This screening covered 15 crystals that contain aluminium. Their volume per atom, density and formation energy were computed with SevenNet-l3i5 in SevenNet and are collected in the table.

| crystal | structure | volume per atom (Å³) | density (g/cm³) | formation energy (eV/atom) |
|---|---|---|---|---|
| CaAl2Ga2 | C2/m | 21.00 | 3.7 | −0.3059 |
| EuAl2In2 | Imm2 | 24.95 | 5.8 | −0.2474 |
| MgSc2Al | Heusler | 20.96 | 2.8 | −0.2742 |
| Al4P2TeSe | Fmm2 | 21.89 | 3.6 | −0.2171 |
| Al2GaInN4 | Pm | 12.14 | 5.0 | −0.7783 |
| TaAlPb2O6 | Pmm2 | 12.59 | 9.5 | −2.1975 |
| SmAlGe | I4_1md | 21.91 | 6.3 | −0.6792 |
| AlGaBN3 | P3m1 | 9.40 | 4.4 | −0.7293 |
| Al4CuRu | P2_1/m | 16.02 | 4.7 | −0.3298 |
| Al3GaSb4 | P-43m | 30.11 | 4.4 | −0.1648 |
| Al2Ga2GeO8 | Cm | 10.76 | 4.7 | −2.2453 |
| Ga3AlAs4 | P3m1 | 23.76 | 4.7 | −0.3765 |
| TiTa3Al2C2 | P3m1 | 14.39 | 9.6 | −0.6400 |
| Zn3Al2GaIn3O12 | Cm | 11.81 | 5.7 | −1.9068 |
| Al6CoCu4Rh | P2/m | 13.71 | 5.8 | −0.3389 |

Al2Ga2GeO8 and Al3GaSb4 mark the lower and upper limits of the formation energy, with −2.2453 eV/atom and −0.1648 eV/atom respectively. Crystals with a higher formation energy tend to have a larger volume per atom as well, though not without exceptions. The trend has exceptions. MgSc2Al has a higher formation energy than Ga3AlAs4 (−0.2742 eV/atom against −0.3765 eV/atom), yet its volume per atom, 20.96 Å³, is smaller than that of Ga3AlAs4, 23.76 Å³.